# Computed band gap and effective electron mass of crystals of space group Amm2

For 9 crystals of space group Amm2, band gap and effective electron mass were calculated with PBEsol in Quantum ESPRESSO 7.5. The table sums up what came out. Structural relaxation was done separately and earlier, with PBE.

| crystal | band gap (eV) | electron mass (mₑ) |
|---|---|---|
| SrLa4PbO8 | 2.926 | 1.2 |
| BaCaTi2O6 | 2.222 | 0.8 |
| KScTi2O6 | 2.494 | 5.3 |
| K4Ag2SbAs | 1.073 | 0.3 |
| Al4SbAs3 | 0.658 | 0.1 |
| NbSb2AsO10 | 1.203 | 0.5 |
| TaNbSbAsO10 | 2.399 | 1.1 |
| Sr2ZrHfO6 | 3.527 | 0.6 |
| WMoO6 | 1.387 | 0.5 |

Sorting by effective electron mass mostly sorts by band gap as well: crystals with a larger effective electron mass generally show a larger band gap. KScTi2O6 goes against this: its effective electron mass is larger than that of Sr2ZrHfO6 (5.3 mₑ against 0.6 mₑ), yet its band gap is smaller (2.494 eV against 3.527 eV). Of all the crystals listed, KScTi2O6 has the largest effective electron mass (5.3 mₑ) and Al4SbAs3 the smallest (0.1 mₑ).